Below are 19 point defects in crystals that contain gallium, each with its maximum shift of a host atom, defect formation energy and maximum gap near the Fermi level as calculated with r2SCAN in the unnamed plane-wave code.

```
crystal      crystal structure                                                     defect  max. shift of a host atom (Å)  defect formation energy (eV)  max. gap near the Fermi level (eV)
Sc2AlGaO6                   Cm                 Sc vacancy (6-fold site), cell of 29 atoms                            0.4                        12.196                                 3.3
Sc3GaO6                    R-3                               Ga vacancy, cell of 39 atoms                            0.1                        10.495                                 4.2
AlGaO3                     R32                               Ga vacancy, cell of 39 atoms                            0.4                         9.435                                 4.0
Ga3InO6                     R3                               In vacancy, cell of 39 atoms                            0.3                         8.702                                 2.1
Al3GaO6                     Cm                  O vacancy (site 2 of 6), cell of 39 atoms                            0.1                         6.798                                 3.5
Al5GaN6                     Cm                  N vacancy (site 3 of 6), cell of 35 atoms                            0.1                         6.633                                 2.5
Al2Ga2GeO8                C2/m        O vacancy (next to 2 Al and 1 Ge), cell of 38 atoms                            0.2                         5.631                                 2.8
AlGaB4N6                    Cm                  N vacancy (site 6 of 6), cell of 35 atoms                            0.4                         5.277                                 1.3
Sc3GaN4                 P4/mmm          Ga-on-Sc antisite (site 2 of 2), cell of 32 atoms                            0.0                         4.513                                 1.0
Sc2GaInN4                 R-3m        N vacancy (next to 3 Ga and 3 Sc), cell of 31 atoms                            0.0                         3.625                                 1.2
Ga3InAs4                  Amm2       As vacancy (next to 2 Ga and 2 In), cell of 31 atoms                            0.6                         2.460                                 0.2
Ga4SbAsP2                  I-4                        Ga-on-As antisite, cell of 40 atoms                            0.2                         2.189                                 0.8
RbGaSbH                   P3m1                        Ga-on-Sb antisite, cell of 36 atoms                            0.1                         1.623                                 0.6
GaSb3Te2Se4                  –  Te-on-Sb antisite (next to 6 Se), sheet, cell of 20 atoms                            0.6                         1.326                                 0.3
AlGaInSb2P              C222_1                         Sb-on-P antisite, cell of 24 atoms                            0.2                         0.512                                 0.6
ZnGaAgSe3                   Cm                        Zn-on-Ga antisite, cell of 36 atoms                            0.1                         0.353                                 0.7
Al5GaAs3P2N                 Cm           P-on-As antisite (site 2 of 3), cell of 36 atoms                            0.1                        -0.274                                 0.5
GaInO3                     R32                        Ga-on-In antisite, cell of 40 atoms                            0.2                        -0.542                                 2.3
Al4GaIn7N12               P3m1          Ga-on-In antisite (site 1 of 3), cell of 24 atoms                            0.2                        -1.080                                 0.9
```

- The As vacancy in Ga3InAs4 marks the lower end of the maximum gap near the Fermi level values with 0.2 eV, and the Ga vacancy in Sc3GaO6 the upper end with 4.2 eV.
- Ranking the crystals by defect formation energy and by maximum gap near the Fermi level gives broadly similar orders, with a higher defect formation energy usually meaning a larger maximum gap near the Fermi level.
- Counter to this tendency, the maximum gap near the Fermi level of the As vacancy in Ga3InAs4 (0.2 eV) is smaller than that of the Ga-on-In antisite in GaInO3 (2.3 eV), even though the defect formation energy of the As vacancy in Ga3InAs4 is higher (2.460 eV vs -0.542 eV).
- For the 7 crystals that contain oxygen, the mean maximum gap near the Fermi level comes to 3.2 eV. The remaining crystals average 0.9 eV.

Defect energies here are for neutral defects, with the pure elements as the reference for added or removed atoms.